Below are density of states near the Fermi level, density, formation energy and lattice parameter a for 10 crystals of space group I4mm that contain carbon. All numbers come from our own PBEsol calculations in Quantum ESPRESSO.

```
crystal     DOS within 0.2 eV of the Fermi level (states/eV per atom)  density (g/cm³)  formation energy (eV/atom)  a (Å)
TiTaVC3                                                         0.431             8.79                       −0.70   3.05
W2MoSi3C3                                                       0.381             9.53                        0.29   3.06
Ti2TaC2N                                                        0.339             8.62                       −1.20   3.06
ZrTi2CN2                                                        0.329             6.00                       −1.61   3.09
TiTaNbC3                                                        0.325             9.30                       −0.78   3.11
Ti2NbCN2                                                        0.312             6.37                       −1.43   3.04
HfTaNbC3                                                        0.311            11.91                       −0.78   3.18
Hf2NbCN2                                                        0.292            11.95                       −1.45   3.17
Hf2TiNb2C5                                                      0.278             9.57                       −0.84   3.18
ZrHf2C2N                                                        0.203            11.11                       −1.35   3.25
```

The density of states near the Fermi level and the lattice parameter a tend to move in opposite directions: a higher density of states near the Fermi level usually comes with a smaller lattice parameter a. Not every pair follows the pattern. For W2MoSi3C3 and Ti2NbCN2, the densities of states near the Fermi level are 0.381 states/eV per atom and 0.312 states/eV per atom, so W2MoSi3C3 has the higher density of states near the Fermi level, yet the lattice parameters a are 3.06 Å and 3.04 Å, and the lattice parameter a of W2MoSi3C3 is the larger one.

Averaged over the 4 crystals that contain hafnium, the density of states near the Fermi level is 0.271 states/eV per atom, against 0.353 states/eV per atom for the rest. For the density of states near the Fermi level, TiTaVC3 leads the table with 0.431 states/eV per atom, and ZrHf2C2N comes last with 0.203 states/eV per atom.